Comparing density of states near the Fermi level and maximum shift of a host atom among point defects in crystals that contain tungsten

In this example we consider 8 point defects in crystals that contain tungsten. For each of them the density of states near the Fermi level and maximum shift of a host atom were calculated at the r2SCAN level using VASP, and the results are collected in the following table.

\begin{tabular}{lrrrr}
\hline
crystal & crystal structure & defect & DOS within 0.4 eV of the Fermi level (states/eV per atom) & max. shift of a host atom (Å) \\
\hline
TaW3Si8 & P4/mmm & O interstitial, cell of 25 atoms & 0.18 & 0.21 \\
W3MoSi6Ge2 & Pm & Si vacancy (next to 4 Ge, 1 Mo, 1 Si and 4 W), cell of 23 atoms & 0.36 & 0.16 \\
Zr4WC5 & R-3m & H interstitial, cell of 31 atoms & 0.16 & 0.20 \\
W7Mo & P-4m2 & W-on-Mo antisite, cell of 32 atoms & 0.39 & 0.01 \\
TiIr2WO8 & Cmm2 & O vacancy (site 2 of 4), cell of 23 atoms & 0.10 & 0.65 \\
TaWN2 & Pmm2 & W vacancy, cell of 31 atoms & 0.21 & 0.08 \\
Al5W & P6\_322 & W vacancy, cell of 47 atoms & 0.22 & 0.06 \\
Ta2W2Si5Ge3 & Pm & Ta vacancy (next to 3 Ge and 7 Si), cell of 23 atoms & 0.30 & 0.21 \\
\hline
\end{tabular}

Among these crystals, the maximum shift of a host atom is largest for the O vacancy in TiIr2WO8 and smallest for the W-on-Mo antisite in W7Mo, with values of 0.65 Å and 0.01 Å respectively. There is a general tendency for the density of states near the Fermi level to be lower where the maximum shift of a host atom is larger. The trend does not hold for the Si vacancy in W3MoSi6Ge2 and the W vacancy in Al5W. Although the maximum shift of a host atom of the Si vacancy in W3MoSi6Ge2 is larger (0.16 Å compared with 0.06 Å), its density of states near the Fermi level of 0.36 states/eV per atom is higher than the 0.22 states/eV per atom of the W vacancy in Al5W. One more exception can be observed. Here the Ta vacancy in Ta2W2Si5Ge3 shows a larger maximum shift of a host atom than the W vacancy in TaWN2, with 0.21 Å against 0.08 Å, while the density of states near the Fermi level of the Ta vacancy in Ta2W2Si5Ge3 (0.30 states/eV per atom) is higher than that of the W vacancy in TaWN2 (0.21 states/eV per atom).